# Longitudinal speed of sound and Poisson's ratio of crystals that contain scandium

The longitudinal speed of sound and Poisson's ratio tabulated here were calculated for 12 crystals that contain scandium. The calculations used PBE and were run in the unnamed plane-wave code.

| crystal | structure | longitudinal speed of sound (km/s) | Poisson's ratio |
|---|---|---|---|
| ScInN2 | Imma | 7.09 | 0.2520 |
| Sc2CN | P4/mmm | 9.00 | 0.2360 |
| Sc4AlN5 | I4/mmm | 9.87 | 0.1925 |
| KScTi2O6 | Fm-3m | 8.84 | 0.2691 |
| Sc4C3N | Pm-3m | 8.59 | 0.2664 |
| YSc2N3 | Cmcm | 8.62 | 0.1992 |
| ScAlIn2N4 | Cm | 6.46 | 0.3171 |
| ScPt | CsCl type | 4.19 | 0.3624 |
| LaScSi2O7 | C2 | 7.12 | 0.3156 |
| ScS | rock salt | 6.93 | 0.2694 |
| ScAl2In3N6 | P31m | 6.63 | 0.3069 |
| Sc2B2S5O | C2 | 6.38 | 0.3211 |

At 0.3624, the Poisson's ratio of ScPt exceeds that of every other entry, and at 0.1925, the Poisson's ratio of Sc4AlN5 is below all the rest. There is a general tendency for the Poisson's ratio to be lower where the longitudinal speed of sound is higher, although the pattern is not strict.

An exception is KScTi2O6 compared with ScInN2: although the longitudinal speed of sound of KScTi2O6 is higher (8.84 km/s against 7.09 km/s), its Poisson's ratio is higher (0.2691 against 0.2520). Likewise, LaScSi2O7 has a higher longitudinal speed of sound than ScS (7.12 km/s and 6.93 km/s respectively), whereas its Poisson's ratio, at 0.3156, is higher than that of ScS, at 0.2694. Splitting the table, the 7 entries that contain nitrogen average 0.2529 in Poisson's ratio, compared with 0.3075 for the others.